The table lists 10 crystals that contain silver with their mean nearest-neighbour distance and density. All values were calculated with PET-OMat-S in UPET 0.3.1.

```
crystal     structure  mean nearest-neighbour distance (Å)  density (g/cm³)
LiAgSnAs2       P-4m2                                2.677              5.3
FeAgO2           Cmcm                                2.066              6.3
AgPdSi2          Cmcm                                2.531              6.8
Mg4Ni3Ag         Cmmm                                2.680              5.2
BaTiAg2S4        I222                                2.462              4.4
InAg        CsCl type                                3.041              8.5
LiAg        CsCl type                                2.755              5.9
CoAgSn         I4/mmm                                2.651              9.2
Sr2AgO4        I4/mmm                                2.157              5.5
GaInAg2Te4      I-42m                                2.743              5.7
```

- Here the mean nearest-neighbour distance and the density seem unrelated. Neither tracks the other in a clear way.
- Of all crystals in the table, InAg has the largest mean nearest-neighbour distance and FeAgO2 the smallest.
- LiAgSnAs2 and CoAgSn have nearly the same mean nearest-neighbour distance, 2.677 Å and 2.651 Å. Their densities differ clearly, with 5.3 g/cm³ against 9.2 g/cm³.